Here I have collected entropy at 298 K, shear modulus, heat capacity at 300 K and elastic constant C11 for 10 crystals of space group P4/nmm. All values were calculated with PET-OMAD-S, using UPET.

| crystal | entropy at 298 K (J/(K·mol of atoms)) | shear modulus (GPa) | isobaric heat capacity at 300 K (J/(K·mol of atoms)) | C11 (GPa) |
|---|---|---|---|---|
| TaWN | 24.3 | 162.5 | 20.8 | 487.00 |
| TaSiGe | 28.3 | 91.0 | 22.8 | 232.93 |
| TiCu | 29.7 | 62.1 | 23.5 | 176.93 |
| CaAgTeF | 39.2 | 22.9 | 24.9 | 95.32 |
| LaAgPb2 | 54.1 | 19.8 | 25.7 | 78.57 |
| SrHCl | 26.1 | 24.5 | 18.9 | 77.18 |
| NaLiS | 26.3 | 25.5 | 23.0 | 76.86 |
| BaBrF | 40.4 | 17.3 | 25.0 | 64.05 |
| RbLiS | 32.8 | 17.5 | 23.7 | 57.21 |
| KLiS | 29.4 | 18.1 | 23.4 | 55.12 |

In most pairs of crystals, the one with the higher elastic constant C11 also has the higher shear modulus. Compare CaAgTeF and NaLiS: elastic constant C11 95.32 GPa and 76.86 GPa, shear modulus 22.9 GPa and 25.5 GPa. Here the crystal with the higher elastic constant C11 has the lower shear modulus, against the trend. A further exception is BaBrF compared with KLiS. Although BaBrF has a higher elastic constant C11 (64.05 GPa versus 55.12 GPa), its shear modulus of 17.3 GPa is lower than the 18.1 GPa found for KLiS. The series NaLiS 76.86 GPa, KLiS 55.12 GPa, RbLiS 57.21 GPa shows no steady trend in the elastic constant C11 down the group.